The distance to the site's neighbours and density of states near the Fermi level of point defects in crystals that contain nitrogen

The table covers 9 point defects in crystals that contain nitrogen. Its columns give the distance to the site's neighbours and density of states near the Fermi level, as calculated with PBE in VASP.

```
crystal  crystal structure                      defect  mean distance to neighbours (Å)  DOS within 0.4 eV of the Fermi level (states/eV per atom)
Fe3N                P6_322                     16.7% B                           1.9746                                                      0.835
HfNbN2               P-6m2                       25% W                           2.1830                                                      0.354
Ti2CN                 R-3m                       25% O                           2.2013                                                      0.344
ZrHfN2              P4/mmm  Ti-doped, cell of 32 atoms                           2.2291                                                      0.323
ScN              rock salt                       25% C                           2.2797                                                      0.252
ZrN              rock salt                    6.25% Nb                           2.2986                                                      0.325
Hf5C2N3               R-3m  Se-doped, cell of 30 atoms                           2.5655                                                      0.243
Zr2HfN3              P-3m1                      25% Na                           2.5829                                                      0.276
MoN               P6_3/mmc                      25% Sb                           2.7178                                                      0.288
```

- Of the crystals in the table, Fe3N with 16.7% B has the highest density of states near the Fermi level, at 0.835 states/eV per atom. Se-doped Hf5C2N3 has the lowest, at 0.243 states/eV per atom.
- Most crystals with a higher density of states near the Fermi level show a smaller distance to the site's neighbours.
- MoN with 25% Sb and ScN with 25% C are an exception. MoN with 25% Sb has the higher density of states near the Fermi level (0.288 states/eV per atom against 0.252 states/eV per atom). Yet its distance to the site's neighbours is larger, at 2.7178 Å against 2.2797 Å.